Data for crystals of space group P-43m: band gap, mean nearest-neighbour distance and formation energy

The 10 crystals of space group P-43m below are listed with their band gap, mean nearest-neighbour distance and formation energy, computed by PBEsol in GPAW 26.7.0. Band gaps calculated with PBEsol are usually smaller than measured ones.

\begin{tabular}{lrrr}
\hline
crystal & band gap (eV) & mean nearest-neighbour distance (Å) & formation energy (eV/atom) \\
\hline
MgZn3S4 & 2.3 & 2.341 & -0.966 \\
Mg3CdO4 & 2.0 & 2.012 & -2.210 \\
MnInF4 & 0.6 & 1.989 & -1.944 \\
Ge5C3 & 0.0 & 2.086 & 0.597 \\
Ge4Sn3C & 0.0 & 2.301 & 0.400 \\
Si4GeSn3 & 0.0 & 2.501 & 0.129 \\
Cu3AsSe4 & 0.0 & 2.381 & -0.124 \\
WSi3C4 & 0.0 & 1.929 & 0.267 \\
SiSn7 & 0.0 & 2.706 & 0.053 \\
Cu4HN & 0.0 & 1.660 & 0.366 \\
\hline
\end{tabular}

No trend linking band gap to mean nearest-neighbour distance is evident in the data.